**Crystals of space group P3m1 that contain carbon: lattice parameter c, c-axis product of resistivity and mean free path and volume per atom**

Listed here are 7 crystals of space group P3m1 that contain carbon with their lattice parameter c, c-axis product of resistivity and mean free path and volume per atom, all calculated at the PBE level using GPAW.

| crystal | c (Å) | c-axis product of resistivity and mean free path (×10⁻¹⁶ Ω m²) | volume per atom (Å³) |
|---|---|---|---|
| TaWC | 4.78 | 10.0 | 13.262 |
| HfMoC | 5.01 | 24.6 | 14.236 |
| ZrWC | 5.07 | 41.0 | 14.446 |
| TiCrC | 4.59 | 19.3 | 11.294 |
| VMoC | 4.58 | 8.4 | 11.775 |
| CrMoC | 4.46 | 6.4 | 11.242 |
| TiWC | 4.83 | 38.2 | 12.628 |

The c-axis product of resistivity and mean free path generally follows the lattice parameter c: where one is larger, the other is usually larger. Not every pair fits. TaWC has a lattice parameter c of 4.78 Å and TiCrC one of 4.59 Å, yet the c-axis product of resistivity and mean free path of TaWC (10.0 ×10⁻¹⁶ Ω m²) is smaller than that of TiCrC (19.3 ×10⁻¹⁶ Ω m²). Splitting the table, the 3 crystals that contain tungsten give a mean c-axis product of resistivity and mean free path of 29.7 ×10⁻¹⁶ Ω m², the remainder 14.7 ×10⁻¹⁶ Ω m².